## Calculated values of elastic constant C33 and density for crystals of space group I-4m2

For 8 crystals of space group I-4m2, we calculated the elastic constant C33 and density with HSE06, using VASP. The results are given below. The column of mean atomic mass is determined by the formula, not by the calculations.

| crystal | C33 (GPa) | mean atomic mass (u) | density (g/cm³) |
|---|---|---|---|
| Al4GaSb2As3 | 101 | 64.59 | 4.2 |
| Al4GaAs3P2 | 127 | 46.44 | 3.5 |
| Al4GaAs3N2 | 146 | 43.04 | 4.2 |
| SiGeSn2O8 | 450 | 38.84 | 5.9 |
| Zr2SiGeO8 | 468 | 34.26 | 5.0 |
| ZrSiGeSnO8 | 471 | 36.55 | 5.4 |
| ZrHfSiGeO8 | 484 | 41.54 | 6.2 |
| Hf2SiGeO8 | 493 | 48.81 | 7.3 |

The elastic constant C33 mostly increases together with the density. The trend does not hold for Al4GaSb2As3 and Al4GaAs3P2. Although the density of Al4GaSb2As3 is higher (4.2 g/cm³ compared with 3.5 g/cm³), its elastic constant C33 is lower, at 101 GPa against 127 GPa. For the 5 crystals that contain germanium, the mean elastic constant C33 is 473 GPa. The remaining crystals average 125 GPa.